### Mean nearest-neighbour distance and surface energy of films that contain iron, calculated values

Listed in this table are 11 films that contain iron, together with their mean nearest-neighbour distance and surface energy. All values were calculated with PET-OMat-S using UPET.

| crystal | crystal structure | film | mean nearest-neighbour distance (Å) | surface energy (J/m²) |
|---|---|---|---|---|
| MgFeF4(100) | Cmmm | 13.3 Å | 2.016 | 0.56 |
| CrAl2FeGe2(001) | P-4m2 | 5.7 Å | 2.570 | 1.15 |
| Ga3Fe(001) | P4_2/mnm | 9.8 Å | 2.418 | 1.51 |
| FeCoN(100) | Pmn2_1 | 7.0 Å | 1.836 | 1.63 |
| FeCu4(10-11) | R-3m | 8.8 Å | 2.482 | 1.76 |
| Fe3Pd(111) | Cu3Au type | 6.5 Å | 2.556 | 1.85 |
| FeCoNi(11-20) | P3m1 | 8.0 Å | 2.389 | 2.20 |
| FePt(110) | P4/mmm | 9.5 Å | 2.631 | 2.22 |
| Fe2Ni(001) | Cmcm | 8.5 Å | 2.445 | 2.41 |
| MnFe2(001) | Fmmm | 12.1 Å | 2.433 | 2.49 |
| Fe2Co(001) | Fmmm | 18.1 Å | 2.438 | 2.53 |

- The values of the mean nearest-neighbour distance and those of the surface energy vary independently of one another, as far as this table shows.
- Of the crystals in the table, Fe2Co(001) has the highest surface energy, at 2.53 J/m², and MgFeF4(100) the lowest, at 0.56 J/m².
- The surface energy of Ga3Fe(001) is 1.51 J/m², that of Fe2Ni(001) is 2.41 J/m², even though the two crystals hardly differ in mean nearest-neighbour distance (2.418 Å and 2.445 Å).